Using VASP with r2SCAN, we calculated the volume per atom, band gap and density of 7 crystals that contain selenium. The table summarises these values.

```
crystal            volume per atom (Å³)  band gap (eV)  density (g/cm³)
Al2BiSe4 (P4/nnc)                  27.9          2.621            4.914
Cd4Se3S (Pmm2)                     28.0          1.095            5.327
ZrZnCu2Se4 (Aem2)                  23.2          0.000            5.366
Cd5Te4Se (I-4m2)                   33.9          1.045            5.637
Sn4Pb2Se5S (Cm)                    28.1          0.226            6.492
CdHg3Se4 (R3m)                     29.5          0.000            7.249
Hg5Te4Se (I4/mmm)                  27.6          0.000            9.595
```

There is a general tendency for the density to be lower in crystals whose band gap is larger. Compare Sn4Pb2Se5S with ZrZnCu2Se4. Although the band gap of Sn4Pb2Se5S (0.226 eV) is larger than that of ZrZnCu2Se4 (0.000 eV), the density of Sn4Pb2Se5S (6.492 g/cm³) is higher than that of ZrZnCu2Se4 (5.366 g/cm³).